Survey of crystals that contain iodine with respect to volume per atom, formation energy and density

For 19 crystals that contain iodine, the volume per atom, formation energy and density were calculated with SevenNet-0 using SevenNet. The results are collected in the following table. Unlike the other columns, the mean atomic mass is derived from the formula alone and was not calculated.

```
crystal	structure	volume per atom (Å³)	formation energy (eV/atom)	density (g/cm³)	mean atomic mass (u)
Au2IO3	R-3m	17.83	0.0322	8.83	94.8
CsPbI3	cubic perovskite	52.35	-1.1444	4.57	144.2
Ag3IBr2	P-3m1	26.43	-0.3760	6.39	101.7
Cs2IBr	P4/mmm	47.41	-1.7549	4.14	118.2
Na3I2Cl	P-3m1	30.53	-1.5317	3.25	59.7
RbSnI3	cubic perovskite	48.70	-1.0325	3.99	117.0
Rb2SnI6	Fm-3m	45.42	-1.0431	4.27	116.8
Cs6IBrO2	P4/mmm	40.67	-1.2993	4.23	103.6
RbNa2BiI6	Fm-3m	53.01	-0.8864	3.45	110.2
NaIO2F2	Cmcm	16.34	-1.4814	3.72	36.6
Bi2IBrO2	Pmn2_1	25.87	-1.0375	7.03	109.5
Na3I2Cl	C2/c	30.76	-1.5277	3.22	59.7
CoPtAsI	P3m1	19.63	-0.0289	9.64	114.0
Li2TaNbP2I2	P-6m2	19.79	-0.5613	6.33	75.4
Na2PIO8	P3	28.42	-1.0973	1.62	27.7
KIF2	R-3m	24.30	-1.7978	3.48	51.0
CsRbPdIBr5	Imm2	36.92	-1.0914	4.25	94.6
K3ScI6	Fm-3m	48.47	-1.4684	3.16	92.4
K2InAuI6	P4/mmm	42.05	-0.8630	4.55	115.1
```

No crystal in the table exceeds the formation energy of Au2IO3, which is 0.0322 eV/atom, and none falls below that of KIF2, which is -1.7978 eV/atom. As a rule, the crystals whose density is higher are also those whose formation energy is higher. The tendency is not without exceptions. Not every pair follows the trend, however. Cs2IBr has a higher density than Na2PIO8, with 4.14 g/cm³ compared with 1.62 g/cm³, but its formation energy of -1.7549 eV/atom is lower than the -1.0973 eV/atom of Na2PIO8. The tendency likewise fails for CsPbI3 relative to RbNa2BiI6. With values of 4.57 g/cm³ and 3.45 g/cm³, the density of CsPbI3 is higher, whereas its formation energy (-1.1444 eV/atom) is lower than that of RbNa2BiI6 (-0.8864 eV/atom). Although the density is almost identical for RbNa2BiI6 (3.45 g/cm³) and KIF2 (3.48 g/cm³), the formation energy is -0.8864 eV/atom for the former and -1.7978 eV/atom for the latter.